We calculated the mean nearest-neighbour distance and surface energy of 13 films that contain palladium with PET-MAD-S 1.6 in UPET, and the results are listed below.

```
crystal         crystal structure    film  mean nearest-neighbour distance (Å)  surface energy (J/m²)
Pd3B(001)                    Pnma   4.8 Å                                 2.04                  1.454
PdIrSi2(100)               Pmn2_1   7.0 Å                                 2.34                  1.861
PdPtSi2(100)               Pmn2_1   3.5 Å                                 2.41                  1.283
PdSnS(010)                 Pca2_1   6.1 Å                                 2.44                  0.906
TiPdGe(10-10)               P-62m  15.4 Å                                 2.54                  1.927
Mg2PdPt(010)                 C2/m   7.5 Å                                 2.61                  1.309
PdIr(10-11)                  R-3m   9.4 Å                                 2.66                  2.160
BaPdAs(11-20)               P-6m2   8.6 Å                                 2.72                  0.846
PdTe(10-10)             NiAs type  10.8 Å                                 2.76                  0.419
PdPb4(110)                   Ccce   8.8 Å                                 2.78                  0.520
AuPdSn8(010)                 C222  11.6 Å                                 2.78                  0.406
PdPb2(101)                 I4/mcm   9.1 Å                                 2.82                  0.576
BaZnPdSb2(110)             P4/nmm   9.5 Å                                 2.85                  0.632
```

The mean nearest-neighbour distance ranges from 2.04 Å for Pd3B(001) up to 2.85 Å for BaZnPdSb2(110). As a rule of thumb, the mean nearest-neighbour distance tends to be smaller where the surface energy is higher. There are exceptions. PdIr(10-11) goes against this: its surface energy is higher than that of PdPtSi2(100) (2.160 J/m² against 1.283 J/m²), yet its mean nearest-neighbour distance is larger (2.66 Å against 2.41 Å).